Here we give the densities of states near the Fermi level of 12 crystals of four elements. The values come from PBE calculations in SIESTA. The crystal structures were relaxed beforehand with PBEsol. The mean atomic mass is not a calculated result. It follows from the formula.

```
crystal     structure  DOS within 0.2 eV of the Fermi level (states/eV per atom)  mean atomic mass (u)
ZrHfTi2Si4       Pmmm                                                       0.54                 59.72
Co2NiSiGe2       P3m1                                                       0.56                 58.32
TiTaNb2N4      P4/mmm                                                       0.45                 58.83
HfTa2Nb2N5       I4mm                                                       0.36                 79.62
MnAl2Pt4Ir       R-3m                                                       0.57                135.18
SrZnRuO4         I4mm                                                       0.46                 45.44
La2FeSiO6      P4/mmm                                                       0.21                 45.77
ZrHfNb2N4        P2/m                                                       0.34                 63.94
VFeSb2O6           R3                                                       0.76                 44.63
LiAlPCl        P6_3mc                                                       0.41                 25.09
Al3CoRhRu        Amm2                                                       0.28                 57.31
BaSrW2O6        Fm-3m                                                       0.31                 68.86
```

- Knowing the density of states near the Fermi level of a crystal here does not tell us much about its mean atomic mass.
- VFeSb2O6 has the highest density of states near the Fermi level in the table, 0.76 states/eV per atom. La2FeSiO6 has the lowest, 0.21 states/eV per atom.
- Co2NiSiGe2 and MnAl2Pt4Ir are close in density of states near the Fermi level, with 0.56 states/eV per atom and 0.57 states/eV per atom. In mean atomic mass they are far apart, at 58.32 u and 135.18 u.